The table that follows gathers 8 aluminium-doped crystals together with their change in volume per atom, maximum gap near the Fermi level and distance to the site's neighbours. The values are not measured but calculated, with r2SCAN as implemented in VASP.

| crystal | crystal structure | defect | change in volume (%) | max. gap near the Fermi level (eV) | mean distance to neighbours (Å) |
|---|---|---|---|---|---|
| C | diamond | Al-doped, cell of 32 atoms | 5.739 | 3.5 | 1.81 |
| SiGe2SnO8 | Imm2 | Al-doped, cell of 36 atoms | −0.144 | 2.9 | 1.92 |
| Zn2BeCd3S6 | P3m1 | Al-doped, cell of 36 atoms | −0.500 | 1.7 | 2.27 |
| Sc3InN4 | P2/c | Al-doped, cell of 32 atoms | −2.121 | 1.3 | 2.19 |
| Pb3O4 | Pbam | Al-doped, cell of 28 atoms | −4.992 | 1.0 | 1.99 |
| Si3Ge | P3m1 | Al-doped, cell of 36 atoms | 0.648 | 0.6 | 2.44 |
| SiGe | P6_3mc | Al-doped, cell of 32 atoms | 0.793 | 0.4 | 2.43 |
| CdAs2 | I4_122 | Al-doped, cell of 24 atoms | −1.144 | 0.4 | 2.58 |

On the whole, crystals with a larger maximum gap near the Fermi level have a smaller distance to the site's neighbours, although there are exceptions. A counterexample: Al-doped Zn2BeCd3S6 (maximum gap near the Fermi level 1.7 eV, distance to the site's neighbours 2.27 Å) and Al-doped Pb3O4 (maximum gap near the Fermi level 1.0 eV, distance to the site's neighbours 1.99 Å). The maximum gap near the Fermi level of Al-doped Zn2BeCd3S6 is larger, yet its distance to the site's neighbours is larger.